**Worked example with point defects in crystals that contain silicon: change in volume per atom and distance to the site's neighbours**

Here we look at 9 point defects in crystals that contain silicon. For each one, the table gives the change in volume per atom and distance to the site's neighbours as calculated with PBE using ABINIT.

| crystal | crystal structure | defect | change in volume (%) | mean distance to neighbours (Å) |
|---|---|---|---|---|
| TiSiO4 | Pmn2_1 | 12.5% As | 11.55 | 2.52 |
| CoNi2Si6 | P-3m1 | 16.7% In | 9.57 | 2.60 |
| Si3N4 | P6_3/m | Ge-doped, cell of 28 atoms | 1.45 | 1.83 |
| SiC | wurtzite | N-doped, +1.5% biaxial strain in the (0001) plane, cell of 36 atoms | −0.51 | 1.94 |
| Si | Ia-3 | H-doped, cell of 32 atoms | −1.23 | 2.39 |
| Si3Ge | Cmcm | 16.7% P | −1.25 | 2.39 |
| Si2SnC3 | P3m1 | Ga-doped, cell of 24 atoms | −2.77 | 2.02 |
| Si5GePb2 | Cmm2 | 25% Al | −3.73 | 2.49 |
| SiSn | Pmm2 | 25% As | −4.21 | 2.58 |

Comparing change in volume per atom and distance to the site's neighbours in this table, no clear relation between the two appears. Among these crystals, TiSiO4 with 12.5% As has the largest change in volume per atom (11.55 %). The smallest value, −4.21 %, is found for SiSn with 25% As.